Volume per atom and density of crystals that contain tellurium

Below you find the volume per atom and density of 13 crystals that contain tellurium. None of these values were measured. They were calculated with PBE in VASP. Note the mean atomic mass in the table. It depends only on the formula and is not a calculation result.

\begin{tabular}{lrrr}
\hline
crystal & mean atomic mass (u) & volume per atom (Å³) & density (g/cm³) \\
\hline
PTe3 (Cu3Au type) & 103.4 & 24.96 & 6.882 \\
AsTe5 (R-3m) & 118.8 & 32.49 & 6.073 \\
Be3TeF4 (P1) & 28.8 & 17.58 & 2.723 \\
Be3Te (R3m) & 38.7 & 18.04 & 3.558 \\
Be3Te (P-6m2) & 38.7 & 22.50 & 2.853 \\
SnTe (Cccm) & 123.2 & 42.41 & 4.822 \\
Ti5Si2Te (F-43m) & 52.9 & 33.98 & 2.585 \\
Ge3SnTe4 (P4/mmm) & 105.9 & 28.66 & 6.134 \\
TiTe2 (P4/mmm) & 101.0 & 31.94 & 5.252 \\
Be5Te2 (P3m1) & 42.9 & 16.71 & 4.263 \\
TiTe (zinc blende) & 87.7 & 30.52 & 4.773 \\
BeTe (Pbca) & 68.3 & 23.94 & 4.738 \\
TiSn2Te3 (P4mm) & 111.3 & 36.27 & 5.098 \\
\hline
\end{tabular}

Let us start with the volume per atom. SnTe has the largest volume per atom in the table, at 42.41 Å³. Be5Te2 has the smallest, at 16.71 Å³. There is a tendency in the table. Crystals with a higher mean atomic mass generally show a larger volume per atom. It holds for most crystals, but not necessarily for all. Be careful with this trend. For PTe3, the mean atomic mass is 103.4 u and the volume per atom is 24.96 Å³. For Ti5Si2Te, the mean atomic mass is 52.9 u and the volume per atom is 33.98 Å³. Here the higher mean atomic mass comes with a volume per atom that is smaller. Now split the table into two groups. 5 crystals contain beryllium. Their mean volume per atom is 19.75 Å³. The remaining crystals have a mean volume per atom of 32.65 Å³.